### Crystals of space group R-3m that contain platinum compared by phonon-limited resistivity at 300 K and electron–phonon coupling constant

The phonon-limited resistivity at 300 K and electron–phonon coupling constant shown here were calculated for 7 crystals of space group R-3m that contain platinum with the unnamed plane-wave code at the r2SCAN level. The mean atomic mass needs no calculation, since it follows from each formula.

```
crystal,mean atomic mass (u),resistivity from phonons at 300 K (μΩ cm),electron–phonon coupling λ
CoPtO2,71.50,3.5,0.07
Cu5Pt3,112.87,8.0,0.21
CuPt,129.31,3.3,0.16
Pd5Pt3,139.67,11.6,0.42
Ag5Pt3,140.57,5.5,0.16
PtIr,193.65,8.8,0.50
Au5Pt3,196.26,4.7,0.17
```

For most crystals, the higher the phonon-limited resistivity at 300 K, the larger the electron–phonon coupling constant. The trend does not always hold. CoPtO2 has a higher phonon-limited resistivity at 300 K than CuPt (3.5 μΩ cm against 3.3 μΩ cm), yet its electron–phonon coupling constant is smaller: 0.07 compared with 0.16. Pd5Pt3 and CuPt mark the two ends of the range in phonon-limited resistivity at 300 K, with 11.6 μΩ cm and 3.3 μΩ cm. The series Cu5Pt3 8.0 μΩ cm, Ag5Pt3 5.5 μΩ cm, Au5Pt3 4.7 μΩ cm replaces one element by the one below it in its group, and the phonon-limited resistivity at 300 K decreases every time.